## Crystals of the NiAs type and their lattice parameter c and formation energy

Listed here are 6 crystals of the NiAs type with their lattice parameter c and formation energy, calculated with RPBE in VASP. The column for mean atomic mass is derived from the formula alone.

<table>
<tr><th>crystal</th><th>c (Å)</th><th>formation energy (eV/atom)</th><th>mean atomic mass (u)</th></tr>
<tr><td>SiC</td><td>4.7673</td><td>0.52</td><td>20.0</td></tr>
<tr><td>CrN</td><td>5.1646</td><td>-0.34</td><td>33.0</td></tr>
<tr><td>NbN</td><td>5.6391</td><td>-0.97</td><td>53.5</td></tr>
<tr><td>MoN</td><td>5.7140</td><td>-0.24</td><td>55.0</td></tr>
<tr><td>TaN</td><td>5.9483</td><td>-0.75</td><td>97.5</td></tr>
<tr><td>ZrGe</td><td>6.8782</td><td>-0.56</td><td>81.9</td></tr>
</table>

Crystals with a larger lattice parameter c mostly have a higher mean atomic mass as well. ZrGe and TaN go against this tendency. The lattice parameter c of ZrGe is larger (6.8782 Å against 5.9483 Å), yet its mean atomic mass is lower (81.9 u against 97.5 u). The lattice parameter c is largest for ZrGe and smallest for SiC.